For 6 crystals of space group P6_3mc I ran PET-MAD-S 1.6 calculations in UPET. The table gives the resulting density, mean nearest-neighbour distance and formation energy. Unlike the other columns, the mean atomic mass needs no calculation. The formula gives it.

| crystal | density (g/cm³) | mean nearest-neighbour distance (Å) | formation energy (eV/atom) | mean atomic mass (u) |
|---|---|---|---|---|
| LiAlPBr | 2.43 | 2.3531 | -0.309 | 36 |
| LiAlPI | 3.02 | 2.4045 | -0.235 | 48 |
| ZrC | 5.23 | 2.1892 | -0.471 | 52 |
| LiAlPCl | 1.81 | 2.3219 | -0.348 | 25 |
| Ga3As2P | 4.92 | 2.4082 | -0.448 | 65 |
| LiAlPF | 2.60 | 2.0722 | -1.372 | 21 |

Crystals with a larger mean nearest-neighbour distance mostly have a higher formation energy too. Ga3As2P and LiAlPBr go against this. Ga3As2P has the larger mean nearest-neighbour distance (2.4082 Å against 2.3531 Å), yet its formation energy is lower: -0.448 eV/atom against -0.309 eV/atom. LiAlPF -1.372 eV/atom, LiAlPCl -0.348 eV/atom, LiAlPBr -0.309 eV/atom, LiAlPI -0.235 eV/atom: one element moves down the periodic table, and the formation energy goes up at each step.

Not all of these crystals are known to be makeable. Some are only hypothetical, and calculations like these do not settle the question.